Formation energy and density of states near the Fermi level of crystals of space group P-6m2

We calculated the formation energy and density of states near the Fermi level of 12 crystals of space group P-6m2 with PBEsol in SIESTA. The table gives the values. The mean atomic mass was taken from the chemical formula and was not calculated.

```
crystal    formation energy (eV/atom)  mean atomic mass (u)  DOS within 0.2 eV of the Fermi level (states/eV per atom)
Na2InBC2                         0.96                  32.6                                                       0.22
TiMo3N4                         −1.12                  49.0                                                       0.44
Cu3Ag3Sn2                        0.06                  94.0                                                       0.27
CuAuSn2                         −0.05                 124.5                                                       0.33
Sr2Y2P2C                        −0.59                  61.0                                                       0.22
Na2GaBC2                         0.46                  25.1                                                       0.13
Na2TlBC2                         1.19                  47.5                                                       0.24
GaCu2Bi                          0.17                 101.4                                                       0.32
Ag3Pd3Sn2                       −0.25                 110.0                                                       0.43
Nb4VC2N3                        −1.03                  48.9                                                       0.49
Ni3Ge2                          −0.25                  64.3                                                       0.47
LiVNCl                          −0.90                  26.8                                                       0.48
```

The highest formation energy in the table was found for Na2TlBC2 (1.19 eV/atom), the lowest formation energy for TiMo3N4 (−1.12 eV/atom). Crystals with a higher formation energy mostly had a lower density of states near the Fermi level. The tendency did not hold for GaCu2Bi and Sr2Y2P2C. Although the formation energy of GaCu2Bi was higher (0.17 eV/atom, compared with −0.59 eV/atom), its density of states near the Fermi level came out higher (0.32 states/eV per atom, compared with 0.22 states/eV per atom). The formation energy increased step by step along Na2GaBC2 0.46 eV/atom, Na2InBC2 0.96 eV/atom, Na2TlBC2 1.19 eV/atom, where only one element changed, going down its group. Splitting the table gave a mean formation energy of 0.87 eV/atom for the 3 crystals that contain sodium and of −0.44 eV/atom for the rest.